# Calculated minimum direct gap, electron affinity and ionisation energy of films that contain indium

The minimum direct gap, electron affinity and ionisation energy in this table were calculated for 11 films that contain indium with HSE06@PBE. The calculations were run in GPAW 26.7.0. All structures used here had first been relaxed with PBE.

```
crystal           crystal structure                     film  minimum direct gap (eV)  electron affinity (eV)  ionisation energy (eV)
NbInO4(001)                    P2/c                   10.4 Å                     4.31                   3.694                    8.00
YInB2N4(010)                     Cm                    5.8 Å                     1.92                   3.266                    5.15
NaInF4(11-20)                  R-3m                    5.8 Å                     6.67                   4.127                   10.78
InP(110)                          –   13 Å, P at the surface                     1.58                   3.994                    5.57
Cs6InAs3(010)                P2_1/m                    6.5 Å                     0.74                   1.399                    2.12
Al2InP3(010)                   Imm2                   12.0 Å                     2.47                   4.184                    5.97
Ga2In3As2P3(010)                 Cm                    8.3 Å                     1.78                   3.721                    5.50
InAs(110)                         –  11 Å, As at the surface                     1.04                   4.128                    5.17
LiInO2(001)                I4_1/amd                    9.5 Å                     3.06                   4.024                    6.45
In2S3(10-11)                   R-3c                    8.2 Å                     2.19                   5.165                    7.35
In3SbAsP(100)                     –   9 Å, As at the surface                     1.06                   3.949                    5.00
```

Taken as a whole, the table shows a tendency for the ionisation energy to be higher in crystals whose minimum direct gap is larger. For YInB2N4(010) (minimum direct gap 1.92 eV, ionisation energy 5.15 eV) and InP(110) (minimum direct gap 1.58 eV, ionisation energy 5.57 eV), the tendency fails: the larger minimum direct gap belongs to YInB2N4(010), yet its ionisation energy is lower. Among the 4 crystals that contain arsenic, the minimum direct gap averages 1.16 eV, while the others average 3.17 eV. Of all entries, Cs6InAs3(010) has the smallest minimum direct gap at 0.74 eV, and NaInF4(11-20) the largest at 6.67 eV.